Here are 7 crystals of space group Pnma. The columns show formation energies. These are calculated values. The method is PBEsol, and the program is VASP 6.6.1. The atomic mass values are not results of the calculations. They follow from the composition in the formula.

| crystal | mean atomic mass (u) | formation energy (eV/atom) |
|---|---|---|
| BiSI | 122.65 | -0.53 |
| CeNiSn | 105.84 | -0.59 |
| CoWP | 91.25 | -0.55 |
| ZnSbS | 73.07 | -0.25 |
| ScAlAs2 | 55.45 | -0.72 |
| Cs2PO3F | 51.97 | -2.48 |
| LiMgPO4 | 18.03 | -2.66 |

A higher formation energy mostly goes with a higher mean atomic mass. The link is not strict. ZnSbS and CeNiSn break this trend. ZnSbS has the higher formation energy of the two, -0.25 eV/atom against -0.59 eV/atom. Yet its mean atomic mass is lower: 73.07 u against 105.84 u.